Volumes per atom across crystals of space group P3_121

For 14 crystals of space group P3_121, the volumes per atom given here were computed with PBE, using VASP. The mean atomic mass needs no calculation of this kind, since it is fixed by the formula of each crystal.

```
crystal  mean atomic mass (u)  volume per atom (Å³)
CO2                     14.67                  7.39
BPO4                    17.63                 10.00
NiPO4                   25.61                 13.78
VO2                     27.65                 18.78
BSbO4                   32.76                 12.13
AlSbO4                  35.46                 16.39
ZnS                     48.72                 16.66
GaBiO4                  57.12                 16.93
BaZnO2                  58.68                 17.56
HfO2                    70.16                 24.87
CdS                     72.23                 23.22
ZnPbO2                  76.14                 16.16
HgS                    116.33                 22.16
CdTe                   120.00                 32.29
```

The largest volume per atom in the set belongs to CdTe (32.29 Å³), and the smallest belongs to CO2 (7.39 Å³). There is a broad tendency for the volume per atom to follow the mean atomic mass, so that a higher mean atomic mass mostly comes with a larger volume per atom. Among the crystals that break the pattern are ZnPbO2 and VO2, where a higher mean atomic mass for ZnPbO2 (76.14 u against 27.65 u) goes with a smaller volume per atom (16.16 Å³ against 18.78 Å³).